**Computed lattice parameter a and band gap: crystals of the CsCl type that contain chlorine**

VASP calculations with PBE give the lattice parameter a and band gap listed here for 7 crystals of the CsCl type that contain chlorine. Mean atomic mass is fixed by the formula, so it is not a result of these calculations.

```
crystal  a (Å)  mean atomic mass (u)  band gap (eV)
CsCl      4.21                    84            5.0
RbCl      4.00                    60            4.8
SrCl      3.89                    62            0.0
KCl       3.84                    37            4.8
NaCl      3.51                    29            4.0
LiCl      3.26                    21            4.4
MnCl      3.21                    45            0.0
```

Crystals with a higher mean atomic mass mostly have a larger lattice parameter a as well. The trend fails for MnCl against NaCl. Mean atomic mass: 45 u and 29 u. Lattice parameter a: 3.21 Å and 3.51 Å. So MnCl has the higher mean atomic mass, yet its lattice parameter a is smaller. Replacing one element by the next in its group raises the lattice parameter a at each step: LiCl 3.26 Å, NaCl 3.51 Å, KCl 3.84 Å, RbCl 4.00 Å, CsCl 4.21 Å.

PBE tends to give band gaps smaller than those measured.